**Crystals that contain boron: minimum direct gaps**

Listed below are the minimum direct gaps of 7 crystals that contain boron, as calculated with LDA in Elk. For the crystal structures, a prior relaxation with PBE+D3(BJ) was used. Mean atomic masses are derived from the formulas and do not come from the calculations.

| crystal | minimum direct gap (eV) | mean atomic mass (u) |
|---|---|---|
| GaBPN (P-6m2) | 0.40 | 31.4 |
| B2PN (P-6m2) | 0.47 | 16.7 |
| BP (P-6m2) | 0.68 | 20.9 |
| AlBAsN (P-6m2) | 0.84 | 31.7 |
| AlBPN (P-6m2) | 0.95 | 20.7 |
| BP (wurtzite) | 2.72 | 20.9 |
| BP (zinc blende) | 3.41 | 20.9 |

Of all entries, BP (zinc blende) has the largest minimum direct gap (3.41 eV) and GaBPN the smallest (0.40 eV). Knowing the minimum direct gap of a crystal here says little about its mean atomic mass.